## Minimum direct gap and formation energy for a set of crystals that contain titanium

For 10 crystals that contain titanium, the minimum direct gap and formation energy were calculated with PW91 using VASP 6.6.1. The results are given in the table.

```
crystal,structure,minimum direct gap (eV),formation energy (eV/atom)
ZrTiO4,P-4m2,2.35,-3.21
BaTiO3,cubic perovskite,1.81,-3.20
BaTiO3,P4mm,2.27,-3.21
TiNiSn,half-Heusler,1.13,-0.54
HfTiPb2O6,Pmm2,2.36,-2.53
BaTiCO,P3m1,1.29,-1.22
HfTiO4,P4/nbm,2.91,-3.35
TiCd2SiO6,Fm-3m,0.51,-2.07
ZrTiPb2O6,Amm2,2.25,-2.50
HfTiO4,P2_12_12,2.57,-3.36
```

Of the crystals in the table, TiNiSn has the highest formation energy (-0.54 eV/atom) and HfTiO4 (P2_12_12) the lowest formation energy (-3.36 eV/atom). With some exceptions, the crystals with a higher formation energy are those with a smaller minimum direct gap. Compared with BaTiO3 (P4mm), HfTiPb2O6 has a higher formation energy (-2.53 eV/atom against -3.21 eV/atom) and nevertheless a larger minimum direct gap (2.36 eV against 2.27 eV).